### Computed Debye temperature and Poisson's ratio for a set of crystals of space group P-43m

This entry collects the Debye temperature and Poisson's ratio of 12 crystals of space group P-43m. The values are results of SevenNet-l3i5 calculations performed with SevenNet. The mean atomic mass is not a result of the calculations. It follows directly from the chemical formula.

| crystal | elastic Debye temperature (K) | mean atomic mass (u) | Poisson's ratio |
|---|---|---|---|
| AlIn3N4 | 427 | 53.4 | 0.3167 |
| Ga3InSb4 | 183 | 101.4 | 0.2648 |
| Si4GeC3 | 641 | 27.6 | 0.2168 |
| Mn8Ru4SiGe3 | 298 | 68.1 | 0.4174 |
| In4As3P | 234 | 89.4 | 0.2906 |
| Al3BP4 | 558 | 27.0 | 0.3060 |
| TiAl3N4 | 678 | 23.1 | 0.2984 |
| AlB3P4 | 763 | 22.9 | 0.3019 |
| GaIn3N4 | 397 | 58.8 | 0.3199 |
| Zr3SiC4 | 382 | 43.7 | 0.3755 |
| ZnCd3O4 | 257 | 58.3 | 0.4019 |
| V4Co4Si3Ge | 358 | 49.7 | 0.4125 |

Of the crystals in the table, Mn8Ru4SiGe3 has the highest Poisson's ratio, at 0.4174, and Si4GeC3 the lowest, at 0.2168. The Debye temperature and the Poisson's ratio do not appear to be related in any systematic way here.